Calculations with vdW-DF-C09 in SIESTA supply the degree of spin polarisation near the Fermi level and net spin moment per atom of 6 crystals of three elements, and these values make up the table below. The geometries were not optimized anew: they had been relaxed beforehand with r2SCAN.

```
crystal  structure  degree of spin polarisation (%)  net moment per atom (μB)
Mn4C3O        R-3m                             18.5                      1.22
ScFeCo        Imma                             35.2                      0.90
LaFeCo        Imma                             48.1                      0.89
CoNiRu        C2/m                             17.4                      0.61
SrRuO3        Imma                             17.1                      0.35
SrRuO3      I4/mcm                             15.6                      0.30
```

The degree of spin polarisation near the Fermi level ranges from 15.6 % for SrRuO3 (I4/mcm) to 48.1 % for LaFeCo. In most cases, the crystals whose net spin moment per atom is larger are also those whose degree of spin polarisation near the Fermi level is higher. One exception is Mn4C3O. Its net spin moment per atom of 1.22 μB exceeds the 0.89 μB of LaFeCo, while its degree of spin polarisation near the Fermi level, at 18.5 %, is lower than that of LaFeCo, at 48.1 %. Averaged over the 3 crystals that contain ruthenium, the degree of spin polarisation near the Fermi level is 16.7 %. For the remaining crystals the mean is 33.9 %.